**Maximum shift of a host atom and outward shift of the neighbours of point defects in crystals that contain antimony**

We report the maximum shift of a host atom and outward shift of the neighbours of 11 point defects in crystals that contain antimony, calculated at the r2SCAN+rVV10 level with the unnamed code.

| crystal | crystal structure | defect | max. shift of a host atom (Å) | mean outward shift of neighbours (Å) |
|---|---|---|---|---|
| TiCoSb | half-Heusler | Co vacancy, cell of 23 atoms | 0.053 | -0.04 |
| Zr3Ni3Sb4 | I-43d | Ni vacancy, cell of 39 atoms | 0.077 | -0.06 |
| Ge4Sb2Te7 | R-3m | Te-on-Sb antisite, cell of 52 atoms | 0.130 | 0.03 |
| GeBi3SbSe7 | P3m1 | Ge-on-Se antisite (site 7 of 7), cell of 36 atoms | 0.151 | -0.12 |
| InGe2SbTe5 | P3m1 | Ge vacancy (site 2 of 2), cell of 35 atoms | 0.203 | -0.10 |
| GeBiSb3Se7 | P3m1 | Se-on-Sb antisite (site 3 of 3), cell of 36 atoms | 0.211 | 0.11 |
| ScGe2SbTe5 | P3m1 | Te vacancy (next to 3 Sc), cell of 35 atoms | 0.227 | 0.13 |
| Ge2SnSb6Te9S3 | Cm | Te-on-Sb antisite (site 2 of 4), cell of 42 atoms | 0.303 | 0.06 |
| Ge2Sb4Te7Se | Cm | Te vacancy (site 5 of 7), cell of 27 atoms | 0.382 | -0.17 |
| GeSb2S4 | R3m | Sb vacancy (site 2 of 2), cell of 27 atoms | 0.544 | 0.11 |
| Ga2InSbAs2 | Imm2 | In vacancy, −1% biaxial strain in the (001) plane, cell of 29 atoms | 0.566 | -0.38 |

Across these crystals, the outward shift of the neighbours gives little guide to the maximum shift of a host atom. On average, the outward shift of the neighbours is 0.01 Å for the 8 crystals that contain germanium and -0.16 Å for the others.